The table we put together listed the surface energy, density of states near the Fermi level and mean nearest-neighbour distance of 16 films with (10-10) faces, all calculated with r2SCAN in VASP.

| crystal | crystal structure | film | surface energy (J/m²) | DOS within 0.2 eV of the Fermi level (states/eV per atom) | mean nearest-neighbour distance (Å) |
|---|---|---|---|---|---|
| Sr(10-10) | hcp | 3.6 Å | 0.403 | 1.54 | 4.24 |
| BaMg2(10-10) | P6_3/mmc | 5.7 Å | 0.477 | 0.95 | 3.28 |
| Hf(10-10) | hcp | 21.9 Å | 2.089 | 0.94 | 3.11 |
| LaInPt(10-10) | P-62m | 13.2 Å | 1.152 | 0.74 | 2.90 |
| CaAs(10-10) | P-62m | 11.3 Å | 0.973 | 0.24 | 2.80 |
| RhPb(10-10) | P6/mmm | 13.1 Å | 0.958 | 0.58 | 2.73 |
| YOs2(10-10) | P6_3/mmc | 13.6 Å | 2.245 | 1.10 | 2.69 |
| NbMo2(10-10) | P-3m1 | 11.6 Å | 3.055 | 0.70 | 2.63 |
| IrRu(10-10) | P-3m1 | 4.7 Å | 2.762 | 1.02 | 2.61 |
| ZrAlNi(10-10) | P-62m | 11.8 Å | 2.279 | 0.62 | 2.54 |
| Pd2As(10-10) | P-62m | 5.8 Å | 0.966 | 0.33 | 2.51 |
| Pt2Si(10-10) | P-62m | 22.5 Å | 1.514 | 0.23 | 2.40 |
| Ta2C(10-10) | CdI2 type | 10.7 Å | 3.848 | 0.57 | 2.16 |
| NbN(10-10) | NiAs type | 5.1 Å | 2.348 | 0.72 | 2.14 |
| Ta2NbC3(10-10) | P-3m1 | 10.9 Å | 3.360 | 0.36 | 2.12 |
| Ta5NbN6(10-10) | P-62m | 13.5 Å | 3.330 | 0.22 | 2.04 |

When we lined up surface energy against mean nearest-neighbour distance, the crystals with a higher surface energy mostly had a smaller mean nearest-neighbour distance, though not in every case. Hf(10-10) and Pd2As(10-10) were among the cases that broke the trend. With 2.089 J/m², Hf(10-10) had a surface energy that was higher than the 0.966 J/m² of Pd2As(10-10), and still its mean nearest-neighbour distance of 3.11 Å was larger than the 2.51 Å of Pd2As(10-10). We grouped together the 3 crystals that contain tantalum. Their surface energy averaged 3.513 J/m², while the other crystals averaged 1.632 J/m².